We calculated the formation energy and Fermi velocity of 7 crystals that contain indium with LDA as implemented in GPAW 26.7.0, and the table that follows reports the values obtained. The mean atomic mass in the table is not a result of the calculations but follows directly from the chemical formula.

```
crystal                formation energy (eV/atom)  mean atomic mass (u)  mean Fermi velocity (×10⁵ m/s)
InIrBi (half-Heusler)                      −0.050                 172.0                             7.0
InAuTe2 (P3m1)                             −0.134                 141.7                             3.4
HfInRh2 (Heusler)                          −0.785                 124.8                             3.4
InAs (rock salt)                           −0.080                  94.9                             8.9
InAu2Sn (P3m1)                             −0.053                 156.9                            10.2
HfInFeCo (F-43m)                           −0.303                 102.0                             2.4
InCuGe (half-Heusler)                       0.230                  83.7                             9.5
```

Of all the crystals listed, InAu2Sn shows the highest Fermi velocity (10.2 ×10⁵ m/s) and HfInFeCo the lowest (2.4 ×10⁵ m/s). The formation energy and the Fermi velocity broadly rise together: crystals whose formation energy is higher usually also have a higher Fermi velocity. Not all crystals follow the trend, as InIrBi and InAs show. The formation energy is higher for InIrBi (−0.050 eV/atom versus −0.080 eV/atom), but the Fermi velocity of InIrBi, 7.0 ×10⁵ m/s, is lower than that of InAs, 8.9 ×10⁵ m/s.